## Density of states near the Fermi level and work function in films with (110) faces

I calculated the density of states near the Fermi level and work function of 9 films with (110) faces with PBE in VASP 6.6.1, and the table below lists the results.

| crystal | crystal structure | film | DOS within 0.2 eV of the Fermi level (states/eV per atom) | work function (eV) |
|---|---|---|---|---|
| NbAu(110) | – | 9 Å, Au at the surface | 0.914 | 4.6 |
| IrO2(110) | rutile | 16.0 Å | 0.620 | 6.0 |
| ScSe(110) | – | 12 Å, Se at the surface | 0.583 | 3.1 |
| Li(110) | – | 7 Å, Li at the surface | 0.528 | 3.3 |
| In4Au(110) | Ccce | 8.6 Å | 0.420 | 3.9 |
| HfN(110) | rock salt | 14.5 Å | 0.389 | 3.7 |
| Al2Cu(110) | Immm | 6.8 Å | 0.386 | 4.1 |
| La3Y2C10(110) | – | 14 Å, Y at the surface | 0.323 | 2.9 |
| Sr2La3C10(110) | – | 14 Å, Sr at the surface | 0.234 | 2.4 |

The largest work function here belongs to IrO2(110), at 6.0 eV. At the other end is Sr2La3C10(110), with 2.4 eV. As a rule, a larger work function goes with a higher density of states near the Fermi level in this table. Al2Cu(110) does not fit this: its work function is larger than that of ScSe(110) (4.1 eV against 3.1 eV), yet its density of states near the Fermi level is lower (0.386 states/eV per atom against 0.583 states/eV per atom).